This brief covers 8 crystals that contain arsenic. The band gap, volume per atom and minimum optical phonon frequency in the table come from my r2SCAN+rVV10 calculations in the unnamed code.

```
crystal            band gap (eV)  volume per atom (Å³)  min. optical phonon at Γ (cm⁻¹)
Ca4As2O (I4/mmm)             1.5                 22.36                           108.65
In3As2P (Imm2)               0.4                 27.21                            53.92
GaAsP2S6 (R3)                0.9                 22.60                            37.04
GaIn2Sb2As (P3m1)            0.0                 30.44                            34.73
GaAsP2Se6 (R3)               0.7                 25.43                            32.46
GaAsP2Te6 (R3)               0.3                 30.27                            30.36
SbAs3Te3Se3 (Pm)             0.2                 27.42                           -38.65
PbAs2Te2O2 (R-3m)            0.7                 21.10                          -170.25
```

I see a tendency for a larger volume per atom to go with a smaller band gap. It is not without exceptions. GaAsP2S6 and PbAs2Te2O2 do not fit the tendency. With 22.60 Å³ against 21.10 Å³, GaAsP2S6 has the larger volume per atom, while its band gap of 0.9 eV is larger than the 0.7 eV of PbAs2Te2O2. Of all entries, GaIn2Sb2As shows the largest volume per atom, 30.44 Å³. At the other end is PbAs2Te2O2, with 21.10 Å³.

A negative phonon frequency in the table denotes an imaginary one. It indicates that the structure, in this form, is not stable.